## The band gaps of crystals that contain oxygen

For 17 crystals that contain oxygen, the band gaps were calculated with HSE06 in the unnamed code. The values are collected in the following table. The geometries had been optimized with PBE prior to the calculations reported here. The mean atomic mass requires no calculation, since it is determined by the formula alone.

| crystal | mean atomic mass (u) | band gap (eV) |
|---|---|---|
| SrZrHfPbO6 (I-4) | 66.1 | 4.6 |
| SnSeO5 (Pnma) | 39.7 | 1.2 |
| Ti2SnPb3O9 (P4mm) | 65.3 | 2.3 |
| ZrHfMo2O8 (P2/m) | 49.1 | 2.9 |
| VSn2SbO6 (Amm2) | 50.6 | 2.2 |
| BaSrMoO4 (I4mm) | 55.0 | 0.0 |
| LiCoO2 (R-3m) | 24.5 | 4.1 |
| LaNbO4 (I4_1/a) | 49.3 | 5.7 |
| BaSr2Ti3O9 (P-3m1) | 40.0 | 3.2 |
| CuSiO3 (Pmn2_1) | 27.9 | 0.0 |
| HfTiO4 (Pmmn) | 48.4 | 3.8 |
| B3BiO6 (C2) | 33.7 | 5.3 |
| BaSrTiRuO6 (P4/nmm) | 47.0 | 0.0 |
| VWO4 (Cmmm) | 49.8 | 0.0 |
| Mn2FeO3 (P-3m1) | 35.6 | 0.0 |
| La4Ti3O12 (R-3) | 46.9 | 4.5 |
| RuPbO3 (cubic perovskite) | 71.3 | 0.0 |

The values in the table reveal no clear connection between band gap and mean atomic mass.